### Calculated maximum gap near the Fermi level, distance to the site's neighbours and change in volume per atom of arsenic-doped crystals

This table gives the maximum gap near the Fermi level, distance to the site's neighbours and change in volume per atom of 17 arsenic-doped crystals as calculated with rVV10 in the unnamed code.

```
crystal,crystal structure,defect,max. gap near the Fermi level (eV),mean distance to neighbours (Å),change in volume (%)
BiTeF,P6_3mc,"As-doped, cell of 24 atoms",0.63,2.863,-3.12
Mo4Te3Se4S,Pm,"As-doped, cell of 24 atoms",0.40,2.574,-1.90
Sc2GeSb2Te7,P3m1,"As-doped, cell of 36 atoms",0.31,2.680,-1.79
WMoTe4,P-6m2,"As-doped, cell of 24 atoms",0.36,2.566,-1.79
Bi2Te3,R-3m,"As-doped, cell of 35 atoms",0.23,2.892,-1.50
SnS2,CdI2 type,"As-doped, cell of 27 atoms",0.66,2.572,-1.27
Pt2Sn3S10,C2/m,"As-doped, cell of 45 atoms",0.61,2.715,-0.96
W2Mo2TeSe7,Cm,"As-doped, cell of 48 atoms",0.77,2.592,-0.94
WMoTeSe3,Cm,"As-doped, cell of 24 atoms",0.52,2.553,-0.59
WMoSe4,P-6m2,"As-doped, cell of 24 atoms",0.69,2.581,-0.51
WTeSe,P6_3mc,"As-doped, cell of 24 atoms",0.48,2.563,-0.48
WSe2,P6_3/mmc,"As-doped, cell of 24 atoms",0.75,2.563,-0.48
Ge4TeSe2S,Pm,"As-doped, cell of 32 atoms",0.51,2.605,-0.35
Sb2Se3,Pnma,"As-doped, cell of 40 atoms",0.58,2.769,-0.25
WMoSe2S2,P3m1,"As-doped, cell of 36 atoms",0.25,2.576,0.26
WMoS4,P-6m2,"As-doped, cell of 24 atoms",0.38,2.570,0.26
HgCN2,P2_1/c,"As-doped, cell of 32 atoms",1.54,1.905,7.30
```

In the maximum gap near the Fermi level column, the top value is found for As-doped HgCN2 and the bottom value for As-doped Bi2Te3, 1.54 eV and 0.23 eV respectively. In these data the maximum gap near the Fermi level does not follow the distance to the site's neighbours in any evident way.